This table records the bulk modulus and Fermi velocity obtained for 11 crystals of space group R-3m. All values were calculated with PBEsol in VASP.

```
crystal  bulk modulus (GPa)  mean Fermi velocity (×10⁵ m/s)
TiSiN2               288.28                            4.00
YHg                   61.66                            4.99
InSb                  56.08                           10.10
Ir                   388.50                            5.39
VAlC2                259.33                            5.25
YZn                   54.48                            3.40
NbAlC2               252.48                            6.80
CdSnAs2               73.23                            7.87
AgPt                 199.64                            8.37
LiCoTe2               44.60                            2.73
GaAlAs2               83.66                            7.36
```

At 10.10 ×10⁵ m/s, InSb showed the highest Fermi velocity of the table. LiCoTe2 showed the lowest Fermi velocity, at 2.73 ×10⁵ m/s. In these results, Fermi velocity and bulk modulus did not appear to be related in any clear way.